**Results for crystals that contain magnesium: calculated minimum direct gaps**

Calculations with LAK in VASP 6.6.1 provided the minimum direct gaps of 10 crystals that contain magnesium, which are presented in the following table. The geometries were taken from an earlier relaxation with PBE. The mean atomic mass requires no calculation of the kind reported here, since it is fixed by the chemical formula. These calculations do not indicate whether each crystal can be produced. Some of the crystals considered exist only on paper.

| crystal | structure | mean atomic mass (u) | minimum direct gap (eV) |
|---|---|---|---|
| MgSiN2 | P3m1 | 20.10 | 2.2 |
| MgZnSe2 | R3m | 61.91 | 2.5 |
| MgSnN2 | P3m1 | 42.76 | 0.3 |
| Mg3Cd3Se5S | P3m1 | 69.76 | 1.9 |
| Mg3CdS4 | Pm-3m | 39.20 | 2.3 |
| LiMg6InO8 | P4/mmm | 24.72 | 3.6 |
| Mg4CdTeS4 | R3m | 46.55 | 1.3 |
| Li2MgI4 | P-42m | 77.97 | 4.3 |
| MgO | Pm-3n | 20.15 | 3.2 |
| Mg4GeSnO8 | P3m1 | 29.75 | 3.3 |

Taken across the table, mean atomic mass and minimum direct gap vary without any evident pattern between them. Averaged over the 3 crystals that contain oxygen, the minimum direct gap is 3.4 eV. The remaining crystals average 2.1 eV. The largest minimum direct gap in the table belongs to Li2MgI4, with 4.3 eV. At the other end of the range lies MgSnN2, with 0.3 eV.